### Band gaps, computed for crystals that contain chlorine

Values of band gaps for 10 crystals that contain chlorine are given below. They were computed with CP2K 2026.2 using PBE. The column for mean atomic mass is computed from the formula alone.

| crystal | mean atomic mass (u) | band gap (eV) |
|---|---|---|
| CsTiCl3 (P6_3/mmc) | 57.4 | 0.000 |
| Zr2NCl (P-6m2) | 58.0 | 0.000 |
| RbCl (rock salt) | 60.5 | 4.795 |
| Cs2LaAgCl6 (Fm-3m) | 72.5 | 3.666 |
| KHfAsCl2 (P-6m2) | 72.7 | 0.720 |
| Sr2Sn2As3Cl3 (Cm) | 74.4 | 0.000 |
| Ta2PN2Cl (Pc) | 76.1 | 0.000 |
| Tl3SbCl6 (Fm-3m) | 94.8 | 1.503 |
| RbTl5BrCl5 (Pmmm) | 113.7 | 2.600 |
| Au2PCl (R3m) | 115.1 | 0.000 |

No clear dependence of band gap on mean atomic mass is apparent in these data. RbTl5BrCl5 and Au2PCl have nearly the same mean atomic mass (113.7 u and 115.1 u) but clearly different band gap (2.600 eV and 0.000 eV).